Mean nearest-neighbour distance and maximum zone-centre phonon frequency without LO shift of crystals that contain germanium

Using GPAW at the PBEsol level, the mean nearest-neighbour distance and maximum zone-centre phonon frequency without LO shift were computed for 8 crystals that contain germanium, and the table below reports them.

```
crystal           mean nearest-neighbour distance (Å)  max. phonon at Γ, no LO shift (cm⁻¹)
NbWSi2Ge2 (Cmmm)                                 2.67                                   365
InGe (CsCl type)                                 3.04                                   103
TiVGe2 (P4/mmm)                                  2.52                                   327
HfGeO4 (P-42_1m)                                 1.94                                   816
NbGe2 (I4/mmm)                                   2.75                                   222
Si2GeSn (Pmm2)                                   2.45                                   448
Si4GePb (Imm2)                                   2.44                                   451
CoIrGe2 (P2_1)                                   2.39                                   285
```

For most pairs of crystals in the table, the one whose mean nearest-neighbour distance is larger has the lower maximum zone-centre phonon frequency without LO shift. One exception is NbWSi2Ge2 compared with CoIrGe2. Although the mean nearest-neighbour distance of NbWSi2Ge2 is larger, at 2.67 Å against 2.39 Å, its maximum zone-centre phonon frequency without LO shift of 365 cm⁻¹ is higher than the 285 cm⁻¹ of CoIrGe2. Of the crystals in the table, InGe has the largest mean nearest-neighbour distance, at 3.04 Å, and HfGeO4 the smallest mean nearest-neighbour distance, at 1.94 Å.